The following table gathers calculated volume per atom and formation energy for 9 crystals that contain antimony. The calculations were performed in CP2K at the optB88-vdW level. Unlike the other columns, the mean atomic mass is fixed by the formula alone and was not calculated.

| crystal | mean atomic mass (u) | volume per atom (Å³) | formation energy (eV/atom) |
|---|---|---|---|
| Ge2BiSbSe5 (R3m) | 96.8 | 27.8 | -0.28 |
| Sc2AlSb3 (P-6m2) | 80.4 | 25.8 | -0.56 |
| Ga5BSb2N4 (P3m1) | 54.9 | 16.0 | -0.21 |
| Ge2BiSb3Te8 (R3m) | 124.3 | 33.5 | -0.15 |
| Cs2AuSbCl6 (Fm-3m) | 79.7 | 31.0 | -1.42 |
| Ba3SrBiSb (Imm2) | 138.4 | 44.1 | -0.90 |
| Tl6BiSb5 (P-4m2) | 170.3 | 40.6 | 0.20 |
| GeSnSb4Te4Se4 (Cm) | 107.5 | 31.1 | -0.21 |
| AlBSbN (Cm) | 43.4 | 16.1 | -0.19 |

The volume per atom ranges from 16.0 Å³ for Ga5BSb2N4 to 44.1 Å³ for Ba3SrBiSb. Taken as a whole, the table shows the volume per atom increasing with the mean atomic mass, albeit not in every case. Compare Ge2BiSbSe5 with Cs2AuSbCl6. With 96.8 u against 79.7 u, Ge2BiSbSe5 has a higher mean atomic mass, yet its volume per atom of 27.8 Å³ is smaller than the 31.0 Å³ of Cs2AuSbCl6. The 4 crystals that contain bismuth have a mean volume per atom of 36.5 Å³, the remainder one of 24.0 Å³. Calculations of this kind do not reveal whether all of these crystals can actually be made, and some of them exist only on paper.